## Computed volume per atom and density of selected crystals that contain lithium

This table gives the volume per atom and density of 7 crystals that contain lithium, as obtained from PBE calculations carried out in VASP. The mean atomic mass in the table is not a result of the calculations. It follows directly from the chemical formula.

| crystal | mean atomic mass (u) | volume per atom (Å³) | density (g/cm³) |
|---|---|---|---|
| Li3H8 (P-3m1) | 2.6 | 7.95 | 0.5 |
| Li2P (P-6m2) | 15.0 | 18.12 | 1.4 |
| Li3Si2N (Cmmm) | 15.2 | 15.91 | 1.6 |
| SrLi3 (Pmmm) | 27.1 | 28.25 | 1.6 |
| KLiF2 (R-3m) | 21.0 | 13.31 | 2.6 |
| LiTmH4 (Pmn2_1) | 30.0 | 9.91 | 5.0 |
| LiAu (NiAs type) | 102.0 | 18.13 | 9.3 |

The highest density in the table belongs to LiAu, with 9.3 g/cm³, and the lowest density to Li3H8, with 0.5 g/cm³. Looking down the table, one sees that the density mostly follows the mean atomic mass: crystals with a higher mean atomic mass usually have a higher density. A comparison of SrLi3 with KLiF2 runs against this tendency: SrLi3 has a higher mean atomic mass (27.1 u against 21.0 u), and yet its density, 1.6 g/cm³, is lower than the 2.6 g/cm³ of KLiF2. SrLi3 is less dense than KLiF2 despite its heavier atoms. The reason is the volume per atom, 28.25 Å³ compared with 13.31 Å³, and because density is mean atomic mass divided by this volume, nothing else is needed to explain it.

Volumes calculated with PBE are usually a little larger than measured volumes. The densities are correspondingly slightly too low.